Table of band gap and effective hole mass for crystals that contain tellurium

I ran MVS calculations in VASP 6.6.1 for 9 crystals that contain tellurium, and the table collects their band gap and effective hole mass. The crystal structures were relaxed with HSE06 before these calculations. I took the mean atomic mass straight from the formula, not from the calculations.

```
crystal	mean atomic mass (u)	band gap (eV)	hole mass (mₑ)
NaAlTe2 (I-42d)	76.3	3.47	0.60
Ag3TeC3S2N3 (Cm)	49.4	3.01	0.74
Ag3Te2C3SN3 (Cm)	57.4	2.74	0.61
Zn2TeSe (P-4m2)	84.3	2.51	0.35
Al2GaCd3Sb3Te3 (Cm)	100.7	2.03	0.25
AlAuTe2 (I-42d)	119.8	1.90	0.35
AlGa2Cd3Sb3Te3 (Cm)	104.3	1.68	0.22
Ag2HgSiTe3S (Cm)	107.4	1.36	0.35
Ag2HgSiTe3O (Cm)	105.4	1.32	0.51
```

Of all entries, NaAlTe2 has the largest band gap, at 3.47 eV, and Ag2HgSiTe3O has the smallest, at 1.32 eV. Sorting by band gap puts the crystals roughly, but not exactly, in order of falling mean atomic mass. One case against the trend: for AlAuTe2 the band gap is 1.90 eV and the mean atomic mass is 119.8 u, for Ag2HgSiTe3O the band gap is 1.32 eV and the mean atomic mass is 105.4 u. The larger band gap here comes with the higher mean atomic mass.